Distance to the site's neighbours and substitution energy of point defects in crystals that contain tin, as calculated

Let's start with the table. It holds the distance to the site's neighbours and substitution energy of 9 point defects in crystals that contain tin, all computed with PBEsol in VASP 6.6.1.

| crystal | crystal structure | defect | mean distance to neighbours (Å) | substitution energy (eV) |
|---|---|---|---|---|
| MgCu4Sn | F-43m | Pb-doped, cell of 24 atoms | 2.95 | 0.7 |
| Sn4P3 | R-3m | Cl-doped, cell of 28 atoms | 2.96 | -0.8 |
| Ba2ZrSnO6 | P4/mmm | Nb-doped, cell of 40 atoms | 2.00 | 2.3 |
| Si3Sn2C | P3m1 | Co-doped, cell of 24 atoms | 2.36 | 0.7 |
| SiGe3Sn2 | P3m1 | In-doped, cell of 24 atoms | 2.58 | 0.3 |
| Cs2SnI6 | Fm-3m | Ta-doped, cell of 36 atoms | 2.75 | -0.7 |
| TiSnPb2O6 | P4mm | Ta-doped, cell of 40 atoms | 2.00 | -3.4 |
| SnSO | P2_13 | Zr-doped, cell of 24 atoms | 2.07 | -5.0 |
| Si6Ge7Sn | R3 | C-doped, cell of 42 atoms | 2.05 | 1.2 |

Sorting by substitution energy tells you little about the distance to the site's neighbours. The two don't follow each other in any obvious way in this set. If we split the table, the 3 crystals that contain oxygen average 2.02 Å in distance to the site's neighbours, and the others average 2.61 Å.

The defects are neutral, and their energies are for atoms exchanged with the pure elements.